**Results for crystals of space group Cm that contain nitrogen: Young's modulus, mean nearest-neighbour distance, density and minimum optical phonon frequency**

For 9 crystals of space group Cm that contain nitrogen, the Young's modulus, mean nearest-neighbour distance, density and minimum optical phonon frequency were calculated with PET-OMAD-S, using UPET. The results are collected in the following table.

| crystal | Young's modulus (GPa) | mean nearest-neighbour distance (Å) | density (g/cm³) | min. optical phonon at Γ (cm⁻¹) |
|---|---|---|---|---|
| Al6As2PN3 | 131.0 | 2.0372 | 3.48 | 83.83 |
| InB2N3 | 169.2 | 1.5621 | 4.64 | 154.95 |
| Al3Ga3SbN5 | 178.1 | 1.9602 | 5.04 | 75.32 |
| YAlInN3 | 128.3 | 2.0232 | 5.33 | 79.56 |
| Zr2SiGe3N8 | 224.4 | 1.9356 | 5.84 | 88.59 |
| AlIn5As2N4 | 105.2 | 2.1471 | 6.12 | 61.02 |
| Al2In6AsN7 | 118.6 | 2.0804 | 6.17 | 38.03 |
| Zr2AlWN4 | 277.0 | 2.0713 | 8.54 | 124.23 |
| TaNb5N6 | 434.2 | 2.1876 | 9.66 | 146.75 |

In most cases, a crystal with a higher minimum optical phonon frequency than another also had a higher Young's modulus. This did not hold for Al6As2PN3 and Al3Ga3SbN5. The minimum optical phonon frequency of Al6As2PN3 was higher (83.83 cm⁻¹ against 75.32 cm⁻¹), while its Young's modulus was lower (131.0 GPa against 178.1 GPa). The comparison of InB2N3 with Zr2SiGe3N8 gave one more exception. In spite of the higher minimum optical phonon frequency of InB2N3, 154.95 cm⁻¹ compared with 88.59 cm⁻¹, its Young's modulus of 169.2 GPa was lower than the 224.4 GPa of Zr2SiGe3N8. Averaged over the 6 crystals that contain aluminium, the Young's modulus came to 156.4 GPa, against 275.9 GPa for the remaining crystals.